This memo covers 9 nitrogen-doped crystals. For each one the table gives substitution energy and maximum gap near the Fermi level, as calculated with PBE in CP2K.

| crystal | crystal structure | defect | substitution energy (eV) | max. gap near the Fermi level (eV) |
|---|---|---|---|---|
| BaSi2 | Pnma | N-doped, cell of 24 atoms | 0.7 | 0.837 |
| ZnCd3SeS3 | Pmm2 | N-doped, cell of 32 atoms | 3.6 | 0.877 |
| ZrTi2Pb3O9 | P4mm | N-doped, cell of 30 atoms | 4.7 | 1.421 |
| Sr2HfTiO6 | I4/m | N-doped, cell of 40 atoms | 5.2 | 1.438 |
| Ga2O3 | C2/m | N-doped, cell of 30 atoms | 4.0 | 1.683 |
| Al2S3 | Cc | N-doped, cell of 30 atoms | 2.3 | 2.031 |
| ZrHf3O8 | P1 | N-doped, cell of 24 atoms | 5.1 | 2.436 |
| Sc2O3 | R-3c | N-doped, cell of 40 atoms | 5.3 | 2.528 |
| Li2TaNbO6 | R3 | N-doped, cell of 40 atoms | 5.2 | 2.600 |

For maximum gap near the Fermi level, the range runs from 0.837 eV for N-doped BaSi2 up to 2.600 eV for N-doped Li2TaNbO6. In most cases a higher substitution energy goes along with a larger maximum gap near the Fermi level. The trend breaks for N-doped ZrTi2Pb3O9 and N-doped Al2S3. With 4.7 eV against 2.3 eV, the substitution energy of N-doped ZrTi2Pb3O9 is higher, while its maximum gap near the Fermi level of 1.421 eV is smaller than the 2.031 eV of N-doped Al2S3. The 6 crystals that contain oxygen have a mean maximum gap near the Fermi level of 2.018 eV, against 1.248 eV for the rest.

For the record, the defects carry no charge, and the energies assume atoms are exchanged with the pure elements.